Minimum direct gap, ionisation energy and electron affinity computed for films that contain iodine

The minimum direct gap, ionisation energy and electron affinity given below for 7 films that contain iodine come from calculations with PBE in VASP 6.6.1.

<table>
<tr><th>crystal</th><th>crystal structure</th><th>film</th><th>minimum direct gap (eV)</th><th>ionisation energy (eV)</th><th>electron affinity (eV)</th></tr>
<tr><td>Li2ICl(11-20)</td><td>R-3m</td><td>10.0 Å</td><td>3.6</td><td>5.772</td><td>2.175</td></tr>
<tr><td>CsRbICl(11-20)</td><td>R3m</td><td>10.2 Å</td><td>3.5</td><td>5.151</td><td>1.633</td></tr>
<tr><td>Na5I2Cl3(100)</td><td>C2/m</td><td>18.4 Å</td><td>3.6</td><td>6.567</td><td>3.019</td></tr>
<tr><td>Mg2AsI(11-20)</td><td>R3m</td><td>4.4 Å</td><td>2.1</td><td>5.230</td><td>3.343</td></tr>
<tr><td>CuAuI2(11-20)</td><td>P3m1</td><td>4.4 Å</td><td>1.7</td><td>4.957</td><td>3.286</td></tr>
<tr><td>CsTlICl(110)</td><td>P4mm</td><td>3.5 Å</td><td>2.9</td><td>4.936</td><td>2.046</td></tr>
<tr><td>Na3I2Cl(11-20)</td><td>P-3m1</td><td>6.6 Å</td><td>3.1</td><td>5.545</td><td>2.471</td></tr>
</table>

The ionisation energy is highest for Na5I2Cl3(100) (6.567 eV) and lowest for CsTlICl(110) (4.936 eV). The minimum direct gap tends to follow the ionisation energy, being larger for most crystals whose ionisation energy is higher. Mg2AsI(11-20) and CsRbICl(11-20) run against this tendency. Although the ionisation energy of Mg2AsI(11-20) is higher, 5.230 eV as against 5.151 eV, its minimum direct gap (2.1 eV) is smaller than that of CsRbICl(11-20) (3.5 eV). A similar ionisation energy, 4.957 eV for CuAuI2(11-20) and 4.936 eV for CsTlICl(110), does not mean a similar minimum direct gap here: the values are 1.7 eV and 2.9 eV.